Computed elastic constant C44 and lattice parameter a for crystals with the bcc structure

We calculated the elastic constant C44 and lattice parameter a of 11 crystals with the bcc structure with PET-MAD-S 1.6 as implemented in UPET, and the table that follows reports the values obtained.

```
crystal  C44 (GPa)  a (Å)
Bi            20.3   3.96
Rb             1.9   5.72
Cs             0.8   6.17
Pd           102.2   3.11
Nb             2.3   3.32
Ag            55.2   3.27
In             3.8   3.75
Sr            12.4   4.81
Au            51.4   3.29
Na             6.0   4.22
Zr            32.2   3.59
```

The lattice parameter a of Cs, 6.17 Å, is the largest in the set, whereas that of Pd, 3.11 Å, is the smallest. The lattice parameter a and the elastic constant C44 broadly move in opposite directions, so that crystals whose lattice parameter a is larger usually have a lower elastic constant C44. Not all crystals follow the trend, as Bi and Nb show. The lattice parameter a is larger for Bi (3.96 Å versus 3.32 Å), but the elastic constant C44 of Bi, 20.3 GPa, is higher than that of Nb, 2.3 GPa. Nb and Au have nearly the same lattice parameter a, 3.32 Å and 3.29 Å, but clearly different values of elastic constant C44, namely 2.3 GPa and 51.4 GPa.